Below are the density of states near the Fermi level, degree of spin polarisation near the Fermi level and volume per atom of 8 crystals that contain manganese. We calculated them with optB88-vdW, using VASP 6.6.1. The mean atomic mass is not a calculated result. It follows directly from the formula.

\begin{tabular}{lrrrr}
\hline
crystal & DOS within 0.2 eV of the Fermi level (states/eV per atom) & degree of spin polarisation (\%) & volume per atom (Å³) & mean atomic mass (u) \\
\hline
MnAs (zinc blende) & 0.865 & 7.78 & 22.01 & 64.9 \\
MnAs (NiAs type) & 0.715 & 23.42 & 15.78 & 64.9 \\
MnPt (P4/mmm) & 0.506 & 33.73 & 15.04 & 125.0 \\
MnNi6Pt (P4/mmm) & 1.566 & 35.78 & 11.73 & 75.3 \\
Mn3AlNi4 (Im-3m) & 0.788 & 46.94 & 12.20 & 53.3 \\
MnRh (CsCl type) & 0.849 & 76.03 & 13.83 & 78.9 \\
Mn3AlCo4 (Im-3m) & 0.603 & 83.50 & 11.44 & 53.4 \\
Mn3AlIr4 (Im-3m) & 0.684 & 90.21 & 13.95 & 120.1 \\
\hline
\end{tabular}

Of all the crystals here, Mn3AlIr4 has the highest degree of spin polarisation near the Fermi level: 90.21 %. At the other end sits MnAs (zinc blende), with 7.78 %. Here volume per atom and degree of spin polarisation near the Fermi level mostly move in opposite directions. A larger volume per atom usually comes with a lower degree of spin polarisation near the Fermi level.

Mn3AlIr4 is an exception. Its volume per atom is larger than that of MnNi6Pt (13.95 Å³ against 11.73 Å³). Yet its degree of spin polarisation near the Fermi level is higher: 90.21 % against 35.78 %. Take the averages. The 3 crystals that contain aluminium come to 73.55 % in degree of spin polarisation near the Fermi level, and the rest to 35.35 %.